The table below lists the work function and density of states near the Fermi level of 15 films with (100) faces, all calculated with optB86b-vdW in VASP. The crystal structures were relaxed beforehand with PBEsol, not with the method used for these values.

| crystal | crystal structure | film | work function (eV) | DOS within 0.2 eV of the Fermi level (states/eV per atom) |
|---|---|---|---|---|
| ZrCo2Si2(100) | I4/mmm | 3.7 Å | 4.76 | 0.882 |
| MnAlGe(100) | P4/nmm | 3.8 Å | 4.62 | 0.821 |
| Zr4CN(100) | Cmmm | 7.6 Å | 3.63 | 0.767 |
| IrO2(100) | rutile | 17.9 Å | 6.27 | 0.663 |
| Ir2SeO3(100) | – | 9 Å, Se at the surface | 5.09 | 0.616 |
| Ta5Ga9Cd6(100) | – | 10 Å, Cd at the surface | 4.54 | 0.615 |
| MoGe2(100) | Pnma | 9.5 Å | 4.91 | 0.589 |
| TiMoSi2Ge2(100) | C2 | 8.4 Å | 4.54 | 0.562 |
| Ta2AlGa4In(100) | – | 8 Å, In at the surface | 4.55 | 0.548 |
| NiPtGe2(100) | Pmn2_1 | 5.4 Å | 4.74 | 0.540 |
| Sn(100) | I4_1/amd | 17.5 Å | 4.18 | 0.529 |
| NiSi2P3(100) | Imm2 | 10.5 Å | 5.41 | 0.447 |
| NiRhAs(100) | P4/nmm | 12.4 Å | 5.04 | 0.445 |
| TaGa3(100) | – | 10 Å, Ga at the surface | 4.61 | 0.435 |
| LaNiBP(100) | P4/nmm | 12.1 Å | 3.55 | 0.381 |

The largest work function in the table belongs to IrO2(100) (6.27 eV). The smallest belongs to LaNiBP(100) (3.55 eV). In this table I can't see any clear relation between density of states near the Fermi level and work function.